# Calculated mean nearest-neighbour distance, bulk modulus and density of states near the Fermi level of crystals that contain silver

For 10 crystals that contain silver, we calculated the mean nearest-neighbour distance, bulk modulus and density of states near the Fermi level with LDA, using GPAW 26.7.0, and the results are collected in the table below.

```
crystal    structure  mean nearest-neighbour distance (Å)  bulk modulus (GPa)  DOS within 0.2 eV of the Fermi level (states/eV per atom)
AgPt3     Cu3Au type                                2.763                 257                                                      0.850
Li2InAg        F-43m                                2.764                  59                                                      0.308
ScGaAg2      Heusler                                2.778                 119                                                      0.354
MgAgPdSn       F-43m                                2.800                 113                                                      0.252
Li2AgPb        F-43m                                2.828                  54                                                      0.253
Ag3Au     Cu3Au type                                2.839                 152                                                      0.258
HfInAg2      Heusler                                2.856                 138                                                      0.341
TaAg3     Cu3Au type                                2.865                 162                                                      1.786
Ag3Sn     Cu3Au type                                2.914                 116                                                      0.285
YAg2Sn       Heusler                                2.956                  97                                                      0.322
```

The largest mean nearest-neighbour distance in the table belongs to YAg2Sn (2.956 Å), and the smallest belongs to AgPt3 (2.763 Å). Across these crystals, knowing the bulk modulus says little about the mean nearest-neighbour distance.